# Effective hole masses of crystals that contain indium

The following table gives the effective hole masses of 9 crystals that contain indium. The values are results of PBE+D3(BJ) calculations carried out in SIESTA 5.4.2. No relaxation was performed at this stage. The structures had already been relaxed with PBE. The column of mean atomic mass derives from the formula alone, not from the calculations.

| crystal | structure | hole mass (mₑ) | mean atomic mass (u) |
|---|---|---|---|
| Al2GaInO6 | Cm | 3.663 | 33.5 |
| AlGa2InO6 | Cm | 3.056 | 37.7 |
| Al3InO6 | Cm | 3.056 | 29.2 |
| MgAlInO4 | R3m | 2.696 | 32.9 |
| Al5InAsP5 | R3 | 0.419 | 40.0 |
| InAlN2 | Pmn2_1 | 0.416 | 42.5 |
| Al4InAs2P3 | R3m | 0.307 | 46.6 |
| Al3In3AsP5 | P1 | 0.301 | 54.6 |
| AlIn5AsP5 | P1 | 0.192 | 69.2 |

On the whole, the mean atomic mass is lower where the effective hole mass is larger. The tendency fails for Al2GaInO6 relative to Al3InO6: the effective hole mass is larger for Al2GaInO6 (3.663 mₑ, as against 3.056 mₑ), whereas the mean atomic mass is higher (33.5 u, as against 29.2 u).